For 9 crystals that contain cadmium, the formation energy and volume per atom were calculated with MACE-MPA-0 using MACE. The values are given below. No calculation is needed for the mean atomic mass, which is fixed by the formula of each crystal.

```
crystal              formation energy (eV/atom)  volume per atom (Å³)  mean atomic mass (u)
Zn4CdSe5 (I-4m2)                        -0.7015                24.918                 76.88
CdSb (Pbca)                             -0.0460                30.343                117.09
Li2Ga2CdSn (R3m)                        -0.1811                21.601                 64.07
Cr4CdFeS8 (F-43m)                       -0.6083                18.671                 45.19
MgZn2Cd2S5 (C2/m)                       -0.6624                18.615                 54.02
NaGaCd2 (F-43m)                         -0.0522                22.629                 79.38
CdCu2SnSe2S2 (Fmm2)                     -0.3984                23.463                 72.53
MgSc4CdO8 (F-43m)                       -3.1916                12.791                 31.75
CdAs2O6 (P-31m)                         -1.4179                11.691                 39.81
```

The smallest volume per atom is obtained for CdAs2O6 (11.691 Å³) and the largest volume per atom for CdSb (30.343 Å³). On the whole, mean atomic mass increases along with volume per atom: where the volume per atom is larger, the mean atomic mass is usually higher too. Exceptions exist, such as Zn4CdSe5 compared with NaGaCd2. The volume per atom of Zn4CdSe5 (24.918 Å³) is larger than that of NaGaCd2 (22.629 Å³), but its mean atomic mass (76.88 u) is lower than 79.38 u.